### Calculated longitudinal speed of sound, minimum optical phonon frequency and Poisson's ratio of crystals of space group P-6m2 that contain carbon

For 9 crystals of space group P-6m2 that contain carbon, the longitudinal speed of sound, minimum optical phonon frequency and Poisson's ratio were calculated with PET-OMat-S using UPET and are given below.

| crystal | longitudinal speed of sound (km/s) | min. optical phonon at Γ (cm⁻¹) | Poisson's ratio |
|---|---|---|---|
| Hf6VSiC4 | 5.16 | 42.07 | 0.232 |
| TaW2C3 | 6.55 | 124.16 | 0.235 |
| Ta2CrCN2 | 6.41 | 111.53 | 0.247 |
| Cr6AlSiC4 | 7.91 | 69.91 | 0.255 |
| Cr4GaSiC2 | 7.19 | 98.40 | 0.256 |
| Ta2WCN2 | 6.30 | 106.71 | 0.258 |
| Ta2MoCN2 | 6.74 | 117.69 | 0.261 |
| ZrWC2 | 6.45 | 138.01 | 0.282 |
| V2CN | 8.44 | 277.88 | 0.342 |

Among these crystals, the Poisson's ratio of V2CN is highest, at 0.342. That of Hf6VSiC4 is lowest, at 0.232. A higher Poisson's ratio mostly goes with a higher minimum optical phonon frequency. Compared with TaW2C3, Cr4GaSiC2 has a higher Poisson's ratio, 0.256 against 0.235, and nevertheless a lower minimum optical phonon frequency, 98.40 cm⁻¹ against 124.16 cm⁻¹.